Isotopically pure lattice thermal conductivity at 300 K, lattice parameter a, minimum direct gap and density across crystals of the CdI2 type

We calculated the isotopically pure lattice thermal conductivity at 300 K, lattice parameter a, minimum direct gap and density of 7 crystals of the CdI2 type. The method was r2SCAN+D3(BJ), and the runs were done in VASP.

| crystal | lattice thermal conductivity at 300 K, single isotopes (W/(m K)) | a (Å) | minimum direct gap (eV) | density (g/cm³) |
|---|---|---|---|---|
| PtO2 | 307.64 | 3.131 | 2.2 | 10.93 |
| NiO2 | 307.34 | 2.780 | 1.4 | 5.17 |
| PdO2 | 257.40 | 3.056 | 1.7 | 6.82 |
| HfS2 | 14.05 | 3.620 | 2.2 | 6.05 |
| ZrS2 | 13.63 | 3.670 | 1.8 | 3.79 |
| SnS2 | 11.74 | 3.653 | 2.3 | 4.42 |
| SnSe2 | 6.97 | 3.826 | 1.5 | 5.83 |

PtO2 has the highest isotopically pure lattice thermal conductivity at 300 K here, 307.64 W/(m K). SnSe2 has the lowest, 6.97 W/(m K). Now compare the isotopically pure lattice thermal conductivity at 300 K with the lattice parameter a. Crystals whose isotopically pure lattice thermal conductivity at 300 K is higher mostly have a smaller lattice parameter a. This is a tendency, not a strict rule. PtO2 and NiO2 break the pattern. The isotopically pure lattice thermal conductivity at 300 K of PtO2 is higher: 307.64 W/(m K) against 307.34 W/(m K). But its lattice parameter a is larger: 3.131 Å against 2.780 Å. Group the crystals. The 3 that contain oxygen have a mean isotopically pure lattice thermal conductivity at 300 K of 290.79 W/(m K). The remaining ones have a mean of 11.60 W/(m K).